The maximum atomic spin moment and gap between filled and empty levels of point defects in crystals that contain oxygen

The table below lists the maximum atomic spin moment and gap between filled and empty levels of 12 point defects in crystals that contain oxygen. All values were calculated with PBE0 in the unnamed plane-wave code. A separate relaxation with PBEsol supplied the crystal structures.

| crystal | crystal structure | defect | max. spin moment of an atom (μB) | gap between filled and empty levels (eV) |
|---|---|---|---|---|
| SrHfTiPbO6 | I-4 | V-doped, cell of 40 atoms | 0.83 | 0.000 |
| HfO2 | P2_1/c | Hf vacancy, cell of 23 atoms | 0.77 | 0.000 |
| Ba2TiSnO6 | Amm2 | As-doped, cell of 30 atoms | 0.36 | 0.669 |
| V2Mn2O7 | C2/m | F-doped, cell of 33 atoms | 4.00 | 1.268 |
| ScZnAlO4 | R3m | Zn vacancy, cell of 27 atoms | 0.52 | 1.732 |
| Li2CrO4 | Cmcm | O vacancy (2-fold site), cell of 27 atoms | 1.39 | 1.838 |
| YSc2InO6 | R3 | In interstitial, cell of 41 atoms | 0.08 | 2.049 |
| MgTiGeO5 | Amm2 | Ag-doped, cell of 48 atoms | 0.51 | 2.849 |
| Y2Sc4O9 | R3 | 5.56% N | 0.66 | 3.462 |
| LuScSi2O7 | C2 | Si vacancy, cell of 32 atoms | 0.91 | 3.467 |
| MgZn2O3 | Cm | Cu-doped, cell of 36 atoms | 0.78 | 3.696 |
| Y2SiGeO7 | Cm | Si vacancy, cell of 54 atoms | 1.06 | 3.810 |

The maximum atomic spin moment and the gap between filled and empty levels show no clear relation in this table. For the 3 crystals that contain yttrium, the mean gap between filled and empty levels is 3.107 eV. It is 1.724 eV for all other crystals.